**Crystals that contain boron: minimum direct gaps**

I run HSE06@PBE calculations in GPAW for 12 crystals that contain boron, and the table shows the resulting minimum direct gaps. Before these calculations, PBEsol serves to relax the crystal structures. Unlike the other columns, the mean atomic mass follows directly from the formula.

| crystal | mean atomic mass (u) | minimum direct gap (eV) |
|---|---|---|
| CsBC7 (Amm2) | 25 | 0.676 |
| BAs (zinc blende) | 43 | 4.101 |
| YBO3 (cubic perovskite) | 30 | 5.497 |
| Ga2BP3 (P3m1) | 41 | 1.748 |
| BaGaBCl2O3 (P6_3/m) | 42 | 5.866 |
| Al2BSb2As (Cm) | 64 | 1.456 |
| Al2BAsN4 (Cm) | 24 | 2.803 |
| B3SbAs2 (P3m1) | 51 | 2.284 |
| Ba2HgB2O6 (R-3m) | 54 | 3.383 |
| AlB5N6 (R3) | 14 | 7.046 |
| Al2B2PN3 (P3m1) | 19 | 2.223 |
| Al2GaBP4 (Cm) | 32 | 1.439 |

Here the minimum direct gap and the mean atomic mass seem unrelated, at least in any way the table makes clear. The minimum direct gap ranges from 0.676 eV for CsBC7 up to 7.046 eV for AlB5N6.

The calculations do not tell us whether every one of these crystals can be made, and some are known only on paper.